Fermi velocity and density of states near the Fermi level for a set of crystals that contain tin

Here we collect calculated Fermi velocity and density of states near the Fermi level for 14 crystals that contain tin. The calculations used WC and were run in FLEUR. All structures used here were first relaxed with PBEsol. The mean atomic mass is included for reference. It is fixed by the formula, not computed.

```
crystal      structure  mean atomic mass (u)  mean Fermi velocity (×10⁵ m/s)  DOS within 0.2 eV of the Fermi level (states/eV per atom)
MgNi2Sn        Heusler                  65.1                             6.6                                                      0.490
SnC          NiAs type                  65.4                             6.4                                                      0.307
VFe2Sn         Heusler                  70.3                             1.4                                                      1.054
CoCu2Sn           P4mm                  76.2                             4.0                                                      0.598
Cu3Sn            Fm-3m                  77.3                            12.7                                                      0.206
CoCuAgSn         F-43m                  87.3                             4.6                                                      0.694
CuRh2Sn        Heusler                  97.0                             5.2                                                      0.387
HfNi2Sn        Heusler                 103.6                             4.0                                                      0.523
GeSn2Sb             Cm                 108.0                             9.4                                                      0.450
YSn3             Fm-3m                 111.3                             6.1                                                      0.709
Ag2AuSn         P4/mmm                 132.9                            11.1                                                      0.315
CdAuSn2          P-3m1                 136.7                             8.6                                                      0.347
AuSn2         fluorite                 144.8                             9.6                                                      0.534
ErAuSn    half-Heusler                 161.0                             0.4                                                      6.124
```

The density of states near the Fermi level and the Fermi velocity tend to move in opposite directions here: a higher density of states near the Fermi level usually comes with a lower Fermi velocity. Compare AuSn2 with SnC. Although AuSn2 has the higher density of states near the Fermi level (0.534 states/eV per atom versus 0.307 states/eV per atom), its Fermi velocity of 9.6 ×10⁵ m/s is higher than the 6.4 ×10⁵ m/s of SnC. Of all the crystals listed, Cu3Sn has the highest Fermi velocity, at 12.7 ×10⁵ m/s. The lowest value belongs to ErAuSn, at 0.4 ×10⁵ m/s.